### Calculated formation energy, band gap, density and lattice parameter a of crystals of space group F-43m

For 8 crystals of space group F-43m, the formation energy, band gap, density and lattice parameter a given below were calculated with mBEEF, using VASP 6.6.1.

| crystal | formation energy (eV/atom) | band gap (eV) | density (g/cm³) | a (Å) |
|---|---|---|---|---|
| NbVMo2 | -0.095 | 0.0 | 9.1 | 6.25 |
| HfTlIrRu | -0.332 | 0.0 | 16.9 | 6.43 |
| HfInIrRu | -0.681 | 0.0 | 15.0 | 6.38 |
| TiNbMo2 | -0.059 | 0.0 | 8.7 | 6.34 |
| HfAlIrRu | -1.101 | 0.3 | 13.9 | 6.19 |
| BaSrZrPdO6 | -2.669 | 1.7 | 6.4 | 8.13 |
| TiSiO4 | -3.198 | 4.6 | 1.9 | 7.85 |
| HfSiO4 | -3.389 | 5.1 | 3.3 | 8.14 |

TiNbMo2 has the highest formation energy in the table, -0.059 eV/atom. The lowest value, -3.389 eV/atom, belongs to HfSiO4. The table shows a tendency for the band gap and the formation energy to vary in opposite directions. Calculations of this kind do not establish whether all of these crystals can be synthesized, and some of them exist only hypothetically.